## Results for crystals that contain nitrogen: elastic constant C11, formation energy, Poisson's ratio and elastic constant C12

For each of 10 crystals that contain nitrogen, the table lists the elastic constant C11, formation energy, Poisson's ratio and elastic constant C12. These are computed values, obtained with LDA as implemented in CP2K.

\begin{tabular}{lrrrrr}
\hline
crystal & structure & C11 (GPa) & formation energy (eV/atom) & Poisson's ratio & C12 (GPa) \\
\hline
Ca6SnBiN2 & Fm-3m & 120 & -1.124 & 0.193 & 30.95 \\
ScNO4 & I4\_1/amd & 245 & -1.791 & 0.296 & 36.53 \\
Al3P2N & I-4m2 & 210 & -0.779 & 0.273 & 53.22 \\
ScInN2 & P-4m2 & 245 & -1.095 & 0.363 & 84.25 \\
InN & wurtzite & 227 & -0.205 & 0.327 & 114.32 \\
In3BN4 & P-43m & 259 & -0.256 & 0.301 & 144.11 \\
Cr3AlN & Pm-3m & 545 & -0.515 & 0.304 & 146.69 \\
BN & P6\_3/mmc & 904 & -1.572 & 0.221 & 206.95 \\
GaB3P2N2 & P-6m2 & 371 & 0.032 & 0.341 & 271.50 \\
BN & rock salt & 606 & 0.078 & 0.159 & 315.95 \\
\hline
\end{tabular}

Crystals with a higher elastic constant C12 mostly have a higher formation energy as well. One exception is BN (P6_3/mmc). Its elastic constant C12 is higher than that of Al3P2N (206.95 GPa against 53.22 GPa), and still its formation energy, at -1.572 eV/atom, is lower than that of Al3P2N, at -0.779 eV/atom. Cr3AlN and InN form a further exception. Of the two, Cr3AlN has the higher elastic constant C12, 146.69 GPa versus 114.32 GPa for InN. Its formation energy, however, is lower: -0.515 eV/atom for Cr3AlN and -0.205 eV/atom for InN. Of the crystals in the table, BN (rock salt) has the highest formation energy (0.078 eV/atom) and ScNO4 the lowest (-1.791 eV/atom).